The data set covers 7 films with (0001) faces. For each of them the table gives the band gap and mean nearest-neighbour distance, calculated with PBE in SIESTA 5.4.2.

| crystal | crystal structure | film | band gap (eV) | mean nearest-neighbour distance (Å) |
|---|---|---|---|---|
| Mg15Zn2Ag3(0001) | – | 12 Å, Zn at the surface | 0.0 | 3.0068 |
| MgIn2(0001) | – | 7 Å, In at the surface | 0.0 | 2.9604 |
| ScCd3(0001) | – | 7 Å, Cd at the surface | 0.0 | 3.0806 |
| Li3Sb(0001) | P6_3/mmc | 12.5 Å | 0.8 | 2.6962 |
| Li3Bi(0001) | – | 8 Å, Li at the surface | 0.9 | 2.7497 |
| SiO2(0001) | P3_121 | 9.1 Å | 3.6 | 1.6138 |
| Sc2O3(0001) | – | 7 Å, O at the surface | 4.8 | 2.0314 |

I see a tendency for crystals with a larger band gap to have a smaller mean nearest-neighbour distance, with some exceptions. Li3Bi(0001) has a larger band gap than Li3Sb(0001) (0.9 eV against 0.8 eV), yet its mean nearest-neighbour distance is larger (2.7497 Å against 2.6962 Å).